For 11 crystals of space group P3m1 that contain nitrogen we calculated the minimum direct gaps with LDA in FLEUR, and the table collects the results. The geometry of each crystal comes from an earlier relaxation with PBE. Keep in mind that the mean atomic mass comes from the formula, not from the calculations.

| crystal | mean atomic mass (u) | minimum direct gap (eV) |
|---|---|---|
| AlGaIn2N4 | 47.8 | 0.5 |
| Ga3InN4 | 47.5 | 0.6 |
| Y3Sc2GaN6 | 42.5 | 0.9 |
| Y3Sc2InN6 | 46.3 | 1.0 |
| Al2GaInN4 | 36.8 | 1.2 |
| AlBPN | 20.7 | 1.3 |
| ScInN2 | 46.9 | 1.3 |
| Ga3AlN4 | 36.5 | 2.1 |
| ScAl2Ga3N6 | 32.7 | 2.5 |
| GaAl3N4 | 25.8 | 3.2 |
| AlBN2 | 16.5 | 5.0 |

As a rough pattern, crystals with a larger minimum direct gap tend to have a lower mean atomic mass, though not every pair follows it. One pair that breaks the pattern is ScInN2 and Y3Sc2GaN6. The minimum direct gap of ScInN2 is 1.3 eV and that of Y3Sc2GaN6 is 0.9 eV, yet the mean atomic mass of ScInN2, 46.9 u, is higher than the 42.5 u of Y3Sc2GaN6. The same thing happens with ScAl2Ga3N6 and AlBPN. ScAl2Ga3N6 has a larger minimum direct gap than AlBPN (2.5 eV versus 1.3 eV), and still its mean atomic mass is higher, 32.7 u compared with 20.7 u.